For 17 crystals of three elements, effective electron mass and mean nearest-neighbour distance were computed using rev-vdW-DF2 in VASP, and the results are collected below.

```
crystal	electron mass (mₑ)	mean nearest-neighbour distance (Å)
ZnGe2O3 (P4mm)	0.526	2.0413
SnPbO2 (Pma2)	0.367	2.1692
Al3B5N8 (Imm2)	0.804	1.5234
HgPb3Te4 (R3m)	0.104	3.0026
SnPb5O8 (P-1)	1.166	2.1528
B2AsN (Pmm2)	0.475	1.5893
MgSnO2 (Pm)	0.422	2.0205
Ga2BiBr (R3m)	0.068	2.6726
Sn8Se3S5 (Cm)	0.216	2.6804
NaSbS2 (R-3m)	0.243	2.8064
GeSnS2 (Pma2)	0.314	2.5222
FeSbO3 (P4mm)	1.886	1.9666
CrPCl (P3m1)	1.097	2.3540
Ge4Se3S (Cc)	0.247	2.5402
BaSnO2 (Pma2)	0.409	2.2099
Bi2S2O (P4/nmm)	0.219	2.5188
Ga2PCl (P-6m2)	0.760	2.4752
```

Of all entries, FeSbO3 has the largest effective electron mass (1.886 mₑ) and Ga2BiBr the smallest (0.068 mₑ). Crystals with a larger mean nearest-neighbour distance mostly have a smaller effective electron mass, though not in every case. Compare CrPCl with MgSnO2. The mean nearest-neighbour distance of CrPCl is 2.3540 Å, that of MgSnO2 2.0205 Å, and yet the effective electron mass of CrPCl (1.097 mₑ) is larger than that of MgSnO2 (0.422 mₑ). Splitting the table, the 5 crystals that contain sulfur give a mean effective electron mass of 0.248 mₑ, and the remaining ones 0.674 mₑ.